This entry recorded the surface energy, mean nearest-neighbour distance, work function and net spin moment per atom of 7 films with (001) faces. All values were calculated at the PBEsol level with VASP.

| crystal | crystal structure | film | surface energy (J/m²) | mean nearest-neighbour distance (Å) | work function (eV) | net moment per atom (μB) |
|---|---|---|---|---|---|---|
| GdN(001) | rock salt | 19.7 Å | 1.00 | 2.40 | 2.9 | 3.499 |
| EuS(001) | rock salt | 8.6 Å | 0.59 | 2.82 | 2.5 | 3.484 |
| Fe3Ni2(001) | Immm | 13.1 Å | 2.53 | 2.41 | 4.6 | 1.833 |
| MnCu2Sn(001) | Cmcm | 4.3 Å | 1.17 | 2.60 | 4.4 | 0.999 |
| Ni5Pd(001) | P2/m | 6.1 Å | 2.40 | 2.47 | 5.2 | 0.650 |
| NiCu(001) | C2/m | 4.2 Å | 2.15 | 2.41 | 4.7 | 0.187 |
| CrGe(001) | P2_13 | 4.7 Å | 1.42 | 2.26 | 4.5 | 0.000 |

The highest surface energy was calculated for Fe3Ni2(001), at 2.53 J/m², and the lowest surface energy for EuS(001), at 0.59 J/m². The crystals with the higher surface energy generally also had the larger work function. Not every crystal followed this tendency. Fe3Ni2(001), with a surface energy of 2.53 J/m², had a higher surface energy than Ni5Pd(001) (2.40 J/m²), yet its work function of 4.6 eV was smaller than the 5.2 eV of Ni5Pd(001). A mean surface energy of 2.36 J/m² was found for the 3 crystals that contain nickel, compared with 1.04 J/m² for the remainder.